Below are 11 crystals that contain yttrium with their shortest interatomic distances. The values come from PBEsol calculations run in the unnamed plane-wave code. The mean atomic mass is not a calculated result. It follows from the chemical formula.

\begin{tabular}{lrrr}
\hline
crystal & structure & mean atomic mass (u) & shortest distance (Å) \\
\hline
YB6 & Pm-3m & 22 & 1.62 \\
YC2 & I4/mmm & 38 & 1.30 \\
YOF & R-3m & 41 & 2.25 \\
YN & rock salt & 51 & 2.43 \\
YWN3 & R3c & 63 & 1.89 \\
Cs2YAgCl6 & Fm-3m & 68 & 2.61 \\
YCu & Pnma & 76 & 2.61 \\
YAs & zinc blende & 82 & 2.77 \\
YAs & rock salt & 82 & 2.87 \\
Y5Ge3 & P6\_3/mcm & 83 & 2.90 \\
Y2BiO2 & I4/mmm & 84 & 2.21 \\
\hline
\end{tabular}

The shortest interatomic distance is largest for Y5Ge3, at 2.90 Å, and smallest for YC2, at 1.30 Å. As a rule here, the shortest interatomic distance is larger in crystals whose mean atomic mass is higher. Not every crystal fits. Y2BiO2 has the higher mean atomic mass (84 u, against 68 u for Cs2YAgCl6) but the smaller shortest interatomic distance (2.21 Å, against 2.61 Å).